**Calculated maximum gap near the Fermi level and change in volume per atom of point defects in crystals that contain indium**

The following table gives maximum gap near the Fermi level and change in volume per atom for 16 point defects in crystals that contain indium. The values were obtained with PBE, as implemented in the unnamed code.

\begin{tabular}{lrrrr}
\hline
crystal & crystal structure & defect & max. gap near the Fermi level (eV) & change in volume (\%) \\
\hline
Sc2GaInO6 & Cm & F-doped, cell of 30 atoms & 2.328 & 3.5 \\
ScGaIn2O6 & R3 & Si-doped, cell of 40 atoms & 2.070 & -0.3 \\
Al2Ga3InN6 & P-4m2 & Sc-doped, cell of 48 atoms & 1.602 & -0.4 \\
AlInP2 & P-4m2 & Ga-doped, cell of 32 atoms & 1.470 & 0.1 \\
GaInO3 & R-3 & Cl-doped, cell of 40 atoms & 1.201 & 4.1 \\
Sc4AlInN6 & C2/m & 16.7\% O & 1.111 & 0.7 \\
GaIn3O6 & R3 & F-doped, cell of 40 atoms & 0.953 & 1.6 \\
In2O3 & R-3c & Si-doped, cell of 30 atoms & 0.812 & -2.6 \\
Sc3InN4 & C2/m & Ge-doped, cell of 32 atoms & 0.808 & -1.9 \\
GaInP2 & Pmn2\_1 & Sn-doped, −2.25\% biaxial strain in the (001) plane, cell of 32 atoms & 0.645 & 1.7 \\
AlIn2AsP2 & P3m1 & Te-doped, cell of 24 atoms & 0.453 & 2.9 \\
Sc7InN8 & C2/m & Y-doped, cell of 48 atoms & 0.396 & 1.2 \\
Y2ScInN4 & I-4m2 & Ge-doped, cell of 32 atoms & 0.381 & 0.1 \\
Ga2In2AsP3 & Cmm2 & S-doped, cell of 32 atoms & 0.345 & 0.4 \\
Ga4In3As2P5 & Cm & 16.7\% Sn & 0.328 & 1.2 \\
Ga5InAsP5 & P3m1 & 5\% Ti & 0.290 & 0.4 \\
\hline
\end{tabular}

No clear link between the maximum gap near the Fermi level and the change in volume per atom is apparent in these data.